The band gap, electron affinity and ionisation energy of 7 films that contain tellurium are collected here. Each value is the result of a calculation with vdW-DF-cx in SIESTA 5.4.2. Relaxation of the structures was done earlier, using PBE.

```
crystal            crystal structure    film  band gap (eV)  electron affinity (eV)  ionisation energy (eV)
HfGeTe4(110)                  Cmc2_1   7.7 Å            0.5                     4.3                   4.758
Pb5Te4Se(100)                   C2/m   6.6 Å            0.6                     3.9                   4.493
MgTe(10-10)                   P6_3mc  12.0 Å            2.0                     3.5                   5.461
MgZn2Te3(11-20)                 P3m1   6.7 Å            2.2                     3.2                   5.364
ZnBe3Te2S2(11-20)                R3m   3.8 Å            3.3                     2.8                   6.088
RbKLa2Te4(010)                  C2/m   4.7 Å            2.4                     2.4                   4.819
Li2Te(110)              antifluorite  11.5 Å            3.0                     2.1                   5.074
```

The electron affinity ranges from 2.1 eV for Li2Te(110) to 4.3 eV for HfGeTe4(110). The band gap mostly runs against the electron affinity. A larger electron affinity usually comes with a smaller band gap. Not every crystal fits. ZnBe3Te2S2(11-20) has the larger electron affinity (2.8 eV, against 2.4 eV for RbKLa2Te4(010)) but the larger band gap (3.3 eV, against 2.4 eV).